This table holds calculated Poisson's ratio, shear modulus and mean nearest-neighbour distance for 9 crystals of space group Pm-3m that contain carbon. The calculations used r2SCAN and were run in the unnamed plane-wave code. The mean atomic mass needs no calculation. It is fixed by the formula.

| crystal | Poisson's ratio | shear modulus (GPa) | mean atomic mass (u) | mean nearest-neighbour distance (Å) |
|---|---|---|---|---|
| Hf4CN3 | 0.229 | 182.08 | 96.00 | 2.277 |
| GaCd3C | 0.406 | 13.43 | 83.79 | 2.497 |
| Ti4Fe8Sn3C | 0.289 | 104.44 | 62.90 | 2.466 |
| Ti3SnC | 0.431 | 23.15 | 54.86 | 2.290 |
| Ti3CdC | 0.214 | 109.71 | 53.60 | 2.286 |
| Zr4C3N | 0.195 | 183.35 | 51.87 | 2.340 |
| Ti4Fe8SnC3 | 0.439 | 30.94 | 49.56 | 2.353 |
| Mg3InC | 0.235 | 43.16 | 39.95 | 2.418 |
| Ti3NbC4 | 0.208 | 201.82 | 35.57 | 2.186 |

Where the shear modulus is higher, the Poisson's ratio is mostly lower. An exception: Ti4Fe8SnC3 has a higher shear modulus than GaCd3C (30.94 GPa against 13.43 GPa), yet its Poisson's ratio of 0.439 is higher than the 0.406 of GaCd3C.

Splitting the table, the 3 crystals that contain tin average 0.386 in Poisson's ratio. The others average 0.248. Ti4Fe8SnC3 has the highest Poisson's ratio in the table, at 0.439. Zr4C3N has the lowest, at 0.195.